**Calculated band gap, density and volume per atom of crystals of space group I-4**

We computed the band gap, density and volume per atom of 9 crystals of space group I-4 with LDA in VASP 6.6.1. The values are listed below. The mean atomic mass in the table is not a result of the calculations. It follows directly from the chemical formula.

| crystal | band gap (eV) | mean atomic mass (u) | density (g/cm³) | volume per atom (Å³) |
|---|---|---|---|---|
| Pd3P | 0.0 | 87.56 | 10.607 | 13.7 |
| ZnCu2GeS4 | 0.7 | 49.17 | 4.609 | 17.7 |
| Cu2ZnSnS4 | 0.2 | 54.93 | 4.824 | 18.9 |
| Ga5As4P | 0.8 | 67.93 | 5.232 | 21.6 |
| Al5As4P | 1.3 | 46.56 | 3.515 | 22.0 |
| In5As4P | 0.0 | 90.48 | 5.578 | 26.9 |
| Al2CuAgTe4 | 1.1 | 91.97 | 5.519 | 27.7 |
| VGaAg2Te4 | 0.0 | 105.85 | 6.135 | 28.7 |
| In2HgTe4 | 0.4 | 134.38 | 6.692 | 33.3 |

Looking down the table, one sees that the density mostly runs opposite to the band gap: crystals with a larger band gap usually have a lower density. The trend does not hold for Al2CuAgTe4 and ZnCu2GeS4. Although Al2CuAgTe4 has the larger band gap of the two (1.1 eV against 0.7 eV), its density is higher than that of ZnCu2GeS4 (5.519 g/cm³ against 4.609 g/cm³). The series Al5As4P 1.3 eV, Ga5As4P 0.8 eV, In5As4P 0.0 eV differs in a single element, taken from successive rows of one group, and the band gap drops steadily along it.

It is common for LDA to give band gaps that are smaller than the measured ones.